**Table of Young's modulus, transverse speed of sound and volume per atom for crystals of three elements**

Listed are 12 crystals of three elements. For each, Young's modulus, transverse speed of sound and volume per atom were calculated with r2SCAN, using VASP.

| crystal | structure | Young's modulus (GPa) | transverse speed of sound (km/s) | volume per atom (Å³) |
|---|---|---|---|---|
| K4CdAs2 | R-3m | 20.3 | 1.75 | 38.4 |
| InCuSe2 | P-4m2 | 61.1 | 2.01 | 24.6 |
| CdGeAs2 | I-42d | 79.3 | 2.37 | 25.3 |
| AlGa2Sb3 | C222_1 | 83.8 | 2.58 | 29.1 |
| Y4As2S3 | P-6m2 | 86.3 | 2.77 | 25.6 |
| ScMnS2 | P4/mmm | 124.1 | 3.54 | 17.6 |
| ScMn3S4 | Pm-3m | 128.1 | 3.56 | 17.6 |
| Sc3InB | Pm-3m | 145.5 | 3.79 | 20.6 |
| YAgSi | P-62m | 147.8 | 3.09 | 20.0 |
| Al3As2N | Cmc2_1 | 150.7 | 3.93 | 17.6 |
| VNi4Mo | Pmmm | 249.9 | 3.22 | 11.6 |
| TlMo3N | Pm-3m | 317.2 | 3.28 | 14.6 |

The largest value of Young's modulus belongs to TlMo3N (317.2 GPa), the smallest to K4CdAs2 (20.3 GPa). The data show a general tendency for Young's modulus to fall as volume per atom rises. AlGa2Sb3 departs from the tendency relative to InCuSe2: volume per atom 29.1 Å³ against 24.6 Å³, Young's modulus 83.8 GPa against 61.1 GPa. Its Young's modulus is thus higher although its volume per atom is larger. Another case: Sc3InB has a larger volume per atom than ScMnS2 (20.6 Å³ vs. 17.6 Å³), while the Young's modulus of Sc3InB (145.5 GPa) is higher than that of ScMnS2 (124.1 GPa).